Calculations with r2SCAN, performed in the unnamed code, yield the maximum gap near the Fermi level and defect formation energy of the 10 point defects in crystals that contain strontium listed below.

```
crystal     crystal structure                                             defect  max. gap near the Fermi level (eV)  defect formation energy (eV)
Sr2GaSbO6                I4/m                       Sb vacancy, cell of 39 atoms                                 2.5                          13.0
SrCl2                fluorite                       Sr vacancy, cell of 23 atoms                                 5.8                          11.1
BaSr2Ti3O9              P-3m1          O vacancy (site 1 of 2), cell of 29 atoms                                 2.4                           5.8
SrSe                rock salt                       Se vacancy, cell of 31 atoms                                 2.1                           5.2
SrTiO3       cubic perovskite                   O interstitial, cell of 41 atoms                                 1.8                           4.0
SrSnS3                   Pnma  Sn-on-S antisite (next to 1 Sn), cell of 40 atoms                                 0.2                           3.9
SrHfO3                   Pnma                   H interstitial, cell of 41 atoms                                 4.9                           3.3
SrMoO4                 I4_1/a                   O interstitial, cell of 25 atoms                                 3.5                           1.4
SrLu2O4                  Cmcm                Lu-on-Sr antisite, cell of 28 atoms                                 3.3                           0.8
SrZnSbF                P4/nmm                   O interstitial, cell of 33 atoms                                 0.7                          −2.0
```

Within this table, the maximum gap near the Fermi level and the defect formation energy show no clear relation. Of all crystals listed, the Sr vacancy in SrCl2 has the largest maximum gap near the Fermi level (5.8 eV) and the Sn-on-S antisite in SrSnS3 the smallest (0.2 eV).

The energies listed are those of neutral defects, referred to the pure elements for the atoms added or removed.